### Table of distance to the site's neighbours, change in volume per atom, gap between filled and empty levels and maximum atomic spin moment for point defects in crystals that contain fluorine

For 12 point defects in crystals that contain fluorine, the table gives the distance to the site's neighbours, change in volume per atom, gap between filled and empty levels and maximum atomic spin moment as calculated with PBEsol in VASP.

```json
[
  {"crystal": "BaClF", "crystal structure": "P4/nmm", "defect": "Se-doped, cell of 24 atoms", "mean distance to neighbours (Å)": 3.28, "change in volume (%)": 1.36, "gap between filled and empty levels (eV)": 0.22, "max. spin moment of an atom (μB)": 0.48},
  {"crystal": "CaMgF4", "crystal structure": "P4/mmm", "defect": "Ag-doped, cell of 24 atoms", "mean distance to neighbours (Å)": 2.31, "change in volume (%)": -0.35, "gap between filled and empty levels (eV)": 0.00, "max. spin moment of an atom (μB)": 0.56},
  {"crystal": "KBe2BO3F2", "crystal structure": "R32", "defect": "Si-doped, cell of 36 atoms", "mean distance to neighbours (Å)": 1.64, "change in volume (%)": 3.23, "gap between filled and empty levels (eV)": 1.64, "max. spin moment of an atom (μB)": 0.26},
  {"crystal": "BeF2", "crystal structure": "P6_222", "defect": "Cu-doped, cell of 27 atoms", "mean distance to neighbours (Å)": 1.88, "change in volume (%)": -1.48, "gap between filled and empty levels (eV)": 1.34, "max. spin moment of an atom (μB)": 0.72},
  {"crystal": "YScF6", "crystal structure": "Fm-3m", "defect": "Ti-doped, cell of 32 atoms", "mean distance to neighbours (Å)": 1.99, "change in volume (%)": -8.73, "gap between filled and empty levels (eV)": 0.00, "max. spin moment of an atom (μB)": 0.86},
  {"crystal": "Mg3CdF8", "crystal structure": "C2/m", "defect": "12.5% O", "mean distance to neighbours (Å)": 2.08, "change in volume (%)": 0.79, "gap between filled and empty levels (eV)": 0.77, "max. spin moment of an atom (μB)": 0.72},
  {"crystal": "MnF2", "crystal structure": "P4_2/mnm", "defect": "Fe-doped, cell of 24 atoms", "mean distance to neighbours (Å)": 2.08, "change in volume (%)": -1.02, "gap between filled and empty levels (eV)": 0.17, "max. spin moment of an atom (μB)": 4.51},
  {"crystal": "LiF", "crystal structure": "I4/mmm", "defect": "6.25% O, −1.6% biaxial strain in the (001) plane", "mean distance to neighbours (Å)": 2.03, "change in volume (%)": 0.83, "gap between filled and empty levels (eV)": 0.56, "max. spin moment of an atom (μB)": 0.68},
  {"crystal": "BaSrLi2F6", "crystal structure": "P4/mmm", "defect": "12.5% Cd", "mean distance to neighbours (Å)": 2.26, "change in volume (%)": 6.98, "gap between filled and empty levels (eV)": 0.36, "max. spin moment of an atom (μB)": 0.24},
  {"crystal": "MgF2", "crystal structure": "Pa-3", "defect": "S-doped, cell of 24 atoms", "mean distance to neighbours (Å)": 2.33, "change in volume (%)": 6.82, "gap between filled and empty levels (eV)": 1.11, "max. spin moment of an atom (μB)": 0.48},
  {"crystal": "NaF", "crystal structure": "rock salt", "defect": "Hg-doped, cell of 32 atoms", "mean distance to neighbours (Å)": 2.50, "change in volume (%)": 4.06, "gap between filled and empty levels (eV)": 0.12, "max. spin moment of an atom (μB)": 0.39},
  {"crystal": "ZrMnF6", "crystal structure": "Fm-3m", "defect": "Sc-doped, cell of 32 atoms", "mean distance to neighbours (Å)": 2.05, "change in volume (%)": -3.52, "gap between filled and empty levels (eV)": 0.00, "max. spin moment of an atom (μB)": 4.49}
]
```

Fe-doped MnF2 has the largest maximum atomic spin moment in the table, 4.51 μB, and BaSrLi2F6 with 12.5% Cd has the smallest maximum atomic spin moment, 0.24 μB. Where the maximum atomic spin moment is larger, the change in volume per atom tends to be smaller. Compare Fe-doped MnF2 and Ti-doped YScF6. The maximum atomic spin moment of Fe-doped MnF2 is larger, 4.51 μB against 0.86 μB, but its change in volume per atom is larger: -1.02 % against -8.73 %.